Results: electron affinity, minimum direct gap and mean nearest-neighbour distance of films with (010) faces

In the table, 8 films with (010) faces are listed together with their electron affinity, minimum direct gap and mean nearest-neighbour distance, obtained from PBE calculations performed in Quantum ESPRESSO 7.5.

| crystal | crystal structure | film | electron affinity (eV) | minimum direct gap (eV) | mean nearest-neighbour distance (Å) |
|---|---|---|---|---|---|
| BiSb(010) | P2_1/m | 11.2 Å | 4.3 | 0.16 | 2.9142 |
| Y2Cl3(010) | C2/m | 7.7 Å | 2.7 | 0.21 | 2.6761 |
| Ga2In3As5(010) | Cm | 8.5 Å | 4.0 | 0.88 | 2.5515 |
| Ge2SiN4(010) | P2_1/m | 6.1 Å | 4.8 | 1.31 | 1.7354 |
| Al2InP3(010) | – | 12 Å, P at the surface | 4.4 | 1.73 | 2.3917 |
| KScBr4(010) | Cmmm | 21.2 Å | 4.4 | 2.41 | 2.7565 |
| CaTi2O5(010) | Pmmn | 5.9 Å | 3.4 | 3.69 | 1.8849 |
| BaCa2F6(010) | Immm | 11.7 Å | 1.9 | 5.23 | 2.4235 |

No tendency linking the minimum direct gap to the electron affinity could be identified from these data. The electron affinities range from 1.9 eV for BaCa2F6(010) to 4.8 eV for Ge2SiN4(010).